Computed transverse speed of sound, mean nearest-neighbour distance, shear modulus and formation energy for crystals of space group Cmcm

Below are PET-MAD-S 1.6 values of transverse speed of sound, mean nearest-neighbour distance, shear modulus and formation energy for 19 crystals of space group Cmcm, all calculated with UPET 0.3.1.

| crystal | transverse speed of sound (km/s) | mean nearest-neighbour distance (Å) | shear modulus (GPa) | formation energy (eV/atom) |
|---|---|---|---|---|
| GaSb | 1.84 | 2.759 | 22.5 | 0.066 |
| NbCu | 2.22 | 2.597 | 43.0 | 0.066 |
| GaWB | 3.41 | 2.168 | 147.9 | −0.165 |
| LiAgPdH2 | 1.76 | 1.843 | 21.2 | −0.190 |
| YAg | 1.76 | 3.026 | 20.5 | −0.319 |
| YRe2GeC | 2.44 | 2.206 | 68.1 | −0.382 |
| Ti3Ru | 3.05 | 2.652 | 60.2 | −0.417 |
| Na2AgSb | 1.87 | 2.941 | 15.3 | −0.448 |
| Na2AgAs | 2.02 | 2.785 | 17.1 | −0.475 |
| K4SbP2 | 2.20 | 3.024 | 11.8 | −0.503 |
| InPbI3 | 0.96 | 3.264 | 5.1 | −0.815 |
| Nb2MoN3 | 4.35 | 2.188 | 161.7 | −0.983 |
| TlCl | 1.04 | 2.993 | 7.0 | −1.202 |
| RbPbI3 | 1.19 | 3.324 | 7.1 | −1.324 |
| CsLi2Cl3 | 1.64 | 2.529 | 7.0 | −2.146 |
| CsKCl2 | 1.61 | 3.157 | 7.3 | −2.219 |
| MgZnHF3 | 3.38 | 1.851 | 43.6 | −2.409 |
| BaAsF | 2.05 | 2.599 | 22.5 | −2.624 |
| CsSrCl3 | 1.67 | 3.012 | 8.8 | −2.647 |

In most cases, the higher the shear modulus, the higher the transverse speed of sound. Compared with K4SbP2, GaSb has a higher shear modulus (22.5 GPa versus 11.8 GPa) and yet a lower transverse speed of sound (1.84 km/s versus 2.20 km/s). Grouping the crystals by whether they contain chlorine gives a mean transverse speed of sound of 1.49 km/s for the 4 that do and 2.30 km/s for the others.